Each row of the table is one of 10 point defects in crystals that contain oxygen, and the columns give its change in volume per atom and maximum gap near the Fermi level. The numbers were calculated in VASP with PBEsol.

\begin{tabular}{lrrrr}
\hline
crystal & crystal structure & defect & change in volume (\%) & max. gap near the Fermi level (eV) \\
\hline
Mg3ZnO4 & Pmm2 & 8.33\% Li, +0.75\% biaxial strain in the (010) plane & -0.8 & 2.1 \\
MgSiO3 & C2/c & Zn-doped, cell of 40 atoms & 0.4 & 4.4 \\
La2O3 & P-3m1 & F-doped, cell of 30 atoms & 0.4 & 3.8 \\
SiGeO4 & Cmmm & 6.25\% N, −1\% biaxial strain in the (001) plane & 0.4 & 2.5 \\
SrTiO3 & Amm2 & 16.7\% Nb & 1.5 & 2.0 \\
MgZnO2 & R-3m & Ga-doped, cell of 32 atoms & 1.5 & 1.9 \\
Nb2O5 & Pmmn & 5\% Cl & 2.2 & 1.8 \\
WO3 & P4/nmm & 25\% Bi & 5.2 & 0.9 \\
Ga4SnO8 & C2/m & 12.5\% Cl & 7.4 & 0.5 \\
Ba2TiSnO6 & P4mm & 16.7\% F & 9.5 & 1.6 \\
\hline
\end{tabular}

The change in volume per atom ranges from −0.8 % for Mg3ZnO4 with 8.33% Li to 9.5 % for Ba2TiSnO6 with 16.7% F. As a rule, the change in volume per atom is smaller where the maximum gap near the Fermi level is larger. This is a tendency, not a strict law. Zn-doped MgSiO3 and Mg3ZnO4 with 8.33% Li are an example where the tendency fails: the maximum gap near the Fermi level of Zn-doped MgSiO3 is larger (4.4 eV against 2.1 eV), and still its change in volume per atom, 0.4 %, is larger than the −0.8 % found for Mg3ZnO4 with 8.33% Li. If you separate the 3 crystals that contain magnesium from the others, their mean change in volume per atom is 0.4 %, against 3.8 % for the remainder.